### Summary of density, net spin moment per atom and volume per atom for crystals that contain cobalt

Calculations with PBE in VASP gave the density, net spin moment per atom and volume per atom listed here for 6 crystals that contain cobalt. Unlike the other columns, the mean atomic mass was fixed by the formula alone. Volumes from PBE are usually a little larger than measured ones, which makes the densities slightly too low.

| crystal | structure | density (g/cm³) | mean atomic mass (u) | net moment per atom (μB) | volume per atom (Å³) |
|---|---|---|---|---|---|
| CoCu | Cm | 8.9 | 61 | 0.799 | 11.456 |
| MgCoAu | Amm2 | 9.8 | 93 | 0.494 | 15.755 |
| Li2CoGeO4 | P2/m | 4.7 | 26 | 0.375 | 9.229 |
| CoRuSn2 | P2_1 | 9.7 | 99 | 0.256 | 16.924 |
| Co3W | P6_3/mmc | 13.0 | 90 | 0.229 | 11.551 |
| LiCo6B4 | P-6m2 | 7.1 | 37 | 0.117 | 8.632 |

Crystals with a higher mean atomic mass mostly had a larger volume per atom as well. LiCo6B4 and Li2CoGeO4 went against this. LiCo6B4 had the higher mean atomic mass, 37 u against 26 u, but its volume per atom, 8.632 Å³, was smaller than the 9.229 Å³ of Li2CoGeO4. The smallest volume per atom in the table belonged to LiCo6B4 (8.632 Å³), the largest to CoRuSn2 (16.924 Å³).